A table of bulk modulus and volume per atom for crystals of two elements

Below are 12 crystals of two elements with their bulk modulus and volume per atom, each calculated with PBE+SOC using the unnamed plane-wave code.

| crystal | structure | bulk modulus (GPa) | volume per atom (Å³) |
|---|---|---|---|
| TaC | rock salt | 325.48 | 11.2 |
| NbN | rock salt | 308.38 | 10.8 |
| NbC | rock salt | 301.70 | 11.3 |
| HfN | rock salt | 264.74 | 11.7 |
| TiC | rock salt | 251.72 | 10.2 |
| HfC | rock salt | 235.07 | 12.5 |
| ScN | rock salt | 199.83 | 11.5 |
| CdSe | wurtzite | 44.62 | 29.7 |
| TlCl | rock salt | 18.44 | 34.5 |
| TlBr | rock salt | 16.41 | 38.5 |
| BaCa3 | Fm-3m | 14.47 | 46.3 |
| TlI | rock salt | 13.85 | 44.7 |

In general, crystals with a higher bulk modulus have a smaller volume per atom, although the relation is only approximate. The trend does not hold for TaC and TiC. With 325.48 GPa against 251.72 GPa, TaC has the higher bulk modulus, and still its volume per atom, at 11.2 Å³, is larger than that of TiC, at 10.2 Å³. Along TlCl 18.44 GPa, TlBr 16.41 GPa, TlI 13.85 GPa, where one element moves down its group and the rest stays the same, the bulk modulus goes down at every step. The bulk modulus spans from 13.85 GPa for TlI to 325.48 GPa for TaC.